The table listed the shear modulus and transverse speed of sound of 9 crystals that contain scandium, calculated with PET-MAD-S 1.6 in UPET.

| crystal | shear modulus (GPa) | transverse speed of sound (km/s) |
|---|---|---|
| ScZn4 (I4/mmm) | 29.15 | 2.13 |
| NaScAg2AsP (P321) | 34.60 | 2.47 |
| ScTiIr4 (F-43m) | 93.46 | 2.52 |
| Th3ScAs4 (Pm-3m) | 55.75 | 2.59 |
| Sc5ZrVTe2 (Amm2) | 35.78 | 2.65 |
| ScTaInC (P3m1) | 65.97 | 2.74 |
| Sc3Ga4InN8 (P1) | 64.57 | 3.55 |
| Sc2InBN4 (P2/m) | 58.83 | 3.66 |
| YScN2 (Pmmn) | 133.76 | 5.09 |

The crystals with the higher transverse speed of sound generally also had the higher shear modulus. Not every crystal followed this tendency. Sc2InBN4, with a transverse speed of sound of 3.66 km/s, had a higher transverse speed of sound than ScTiIr4 (2.52 km/s), yet its shear modulus of 58.83 GPa was lower than the 93.46 GPa of ScTiIr4. The highest transverse speed of sound was calculated for YScN2, at 5.09 km/s, and the lowest transverse speed of sound for ScZn4, at 2.13 km/s. Taken separately, the 3 crystals that contain nitrogen averaged 4.10 km/s in transverse speed of sound, while the others averaged 2.52 km/s.